**Calculated volume per atom and effective electron mass for crystals of space group P-6m2 that contain oxygen**

All 16 crystals of space group P-6m2 that contain oxygen in the table were run through VASP with r2SCAN to obtain their volume per atom and effective electron mass.

```
crystal    volume per atom (Å³)  electron mass (mₑ)
ScAlGa2O6                 10.61               0.302
NaCa4AsO3                 23.28               0.371
RbCa4AsO3                 24.48               0.414
CsCa4AsO3                 25.28               0.416
KCa4AsO3                  23.98               0.424
KCdCO3F                   14.01               0.436
Ag2SnPbO4                 16.75               0.448
KMnCO3F                   13.02               0.502
SrHf2PbO6                 15.36               0.511
Ag2GePbO4                 15.91               0.536
Y2Te2O                    27.80               0.539
RbCaCO3F                  15.02               0.567
RbSrCO3F                  16.66               0.571
YSc2AlO6                  12.32               0.628
NaSrCO3F                  15.41               0.664
HfGeO4                    25.08               0.686
```

For this set, effective electron mass shows no obvious dependence on volume per atom. As the varied element moves down its group (NaCa4AsO3 0.371 mₑ, KCa4AsO3 0.424 mₑ, RbCa4AsO3 0.414 mₑ, CsCa4AsO3 0.416 mₑ), the effective electron mass changes direction along the way.